We begin with a table of 9 point defects in crystals that contain antimony, giving the distance to the site's neighbours and change in volume per atom of each as calculated with PET-OMAD-S in the program UPET.

| crystal | crystal structure | defect | mean distance to neighbours (Å) | change in volume (%) |
|---|---|---|---|---|
| Al2SbAs | R3m | 6.25% Si | 2.417 | −0.70 |
| Ca3Au3Sb2P | P-6 | 16.7% S | 3.000 | 0.05 |
| AlIn3Sb2As2 | C2 | 25% Si | 2.559 | −2.80 |
| InAlSb2 | P-4m2 | 12.5% Pb, +1% biaxial strain in the (001) plane | 2.923 | 1.18 |
| Ga3InSb4 | Amm2 | 25% Sn | 2.716 | −0.30 |
| Ga5Sb4As | R3m | 6.25% Te | 2.727 | 0.37 |
| In7Sb3As4 | C2 | Ge-doped, cell of 28 atoms | 2.612 | −1.33 |
| Cu2BiSbS4 | Pmn2_1 | Mg-doped, cell of 32 atoms | 2.503 | −0.63 |
| Nb3Sb | P4_2/mmc | 8.33% Ti, −1.6% biaxial strain in the (001) plane | 3.007 | −0.41 |

Crystals with a larger distance to the site's neighbours tend, on the whole, to have a larger change in volume per atom as well. Compare Nb3Sb with 8.33% Ti with Ga5Sb4As with 6.25% Te. The distance to the site's neighbours of Nb3Sb with 8.33% Ti is larger (3.007 Å against 2.727 Å), while its change in volume per atom is smaller (−0.41 % against 0.37 %). A further case runs against the trend. For AlIn3Sb2As2 with 25% Si the distance to the site's neighbours is 2.559 Å and for Al2SbAs with 6.25% Si it is 2.417 Å, so AlIn3Sb2As2 with 25% Si has the larger distance to the site's neighbours. Even so, the change in volume per atom of AlIn3Sb2As2 with 25% Si, −2.80 %, is smaller than the −0.70 % of Al2SbAs with 6.25% Si.